**Crystals that contain strontium: formation energy and mean nearest-neighbour distance**

Calculated here with SevenNet-l3i5+D3(BJ) in SevenNet: formation energy and mean nearest-neighbour distance of 9 crystals that contain strontium, one row per crystal.

```json
[
  {"crystal": "Sr2HfSnO6", "structure": "P4/mcc", "formation energy (eV/atom)": -2.9252, "mean nearest-neighbour distance (Å)": 2.1791},
  {"crystal": "KSrCO3F", "structure": "P-6m2", "formation energy (eV/atom)": -2.5119, "mean nearest-neighbour distance (Å)": 1.8374},
  {"crystal": "SrHfO3", "structure": "cubic perovskite", "formation energy (eV/atom)": -3.4567, "mean nearest-neighbour distance (Å)": 2.2302},
  {"crystal": "Ba2SrTi3O9", "structure": "Pmm2", "formation energy (eV/atom)": -3.1990, "mean nearest-neighbour distance (Å)": 2.0882},
  {"crystal": "BaSr3Cl4F4", "structure": "I4mm", "formation energy (eV/atom)": -3.4156, "mean nearest-neighbour distance (Å)": 2.7124},
  {"crystal": "BaSrTiSnO6", "structure": "P4mm", "formation energy (eV/atom)": -2.7603, "mean nearest-neighbour distance (Å)": 2.1522},
  {"crystal": "Sr3TaIn3Si2O14", "structure": "P321", "formation energy (eV/atom)": -2.5928, "mean nearest-neighbour distance (Å)": 1.9163},
  {"crystal": "Sr2SnPbF8", "structure": "P4mm", "formation energy (eV/atom)": -3.1418, "mean nearest-neighbour distance (Å)": 2.3071},
  {"crystal": "SrZrO3", "structure": "Amm2", "formation energy (eV/atom)": -3.2748, "mean nearest-neighbour distance (Å)": 2.1746}
]
```

Crystals with a larger mean nearest-neighbour distance tend to have a lower formation energy, though not in every case. Compared with Ba2SrTi3O9, Sr2HfSnO6 has a larger mean nearest-neighbour distance, 2.1791 Å against 2.0882 Å, and nevertheless a higher formation energy, -2.9252 eV/atom against -3.1990 eV/atom. One more exception: Sr2SnPbF8 has a larger mean nearest-neighbour distance than SrZrO3 (2.3071 Å against 2.1746 Å), and yet its formation energy of -3.1418 eV/atom is higher than SrZrO3's -3.2748 eV/atom.